Here we collect 10 films with (110) faces together with their ionisation energy, electron affinity and minimum direct gap. Every value was calculated with r2SCAN+rVV10, using VASP 6.6.1. We did not relax the structures with the same method: that step had already been done with PBEsol.

```
crystal        crystal structure                    film  ionisation energy (eV)  electron affinity (eV)  minimum direct gap (eV)
InP(110)                       –  10 Å, P at the surface                    5.41                    4.13                      1.5
Hg2TeSe(110)              Pmc2_1                  11.6 Å                    5.25                    4.68                      0.6
CsCl(110)              rock salt                   7.3 Å                    5.63                    0.96                      4.7
Pb4Se3S(110)              P4/mmm                  15.1 Å                    4.51                    3.65                      0.9
GaBi(110)            zinc blende                   4.5 Å                    4.55                    3.77                      1.2
Cd2As2O7(110)               C2/m                  10.9 Å                    7.62                    5.09                      2.8
AgCl(110)              rock salt                   9.6 Å                    5.63                    4.31                      1.4
SiO2(110)                 C222_1                  13.1 Å                    6.75                    4.49                      2.3
AlSb(110)            zinc blende                   8.7 Å                    5.12                    4.22                      1.5
SiGe(110)            zinc blende         5.9 Å, H-capped                    4.85                    3.10                      1.7
```

Of all the crystals in the table, CsCl(110) has the largest minimum direct gap, 4.7 eV, and Hg2TeSe(110) the smallest, 0.6 eV. There is a tendency for the minimum direct gap and the ionisation energy to rise together: crystals with a larger minimum direct gap usually have a higher ionisation energy. SiGe(110) and AgCl(110) go against the tendency. Although the minimum direct gap of SiGe(110) is larger (1.7 eV versus 1.4 eV), its ionisation energy is lower than that of AgCl(110) (4.85 eV versus 5.63 eV).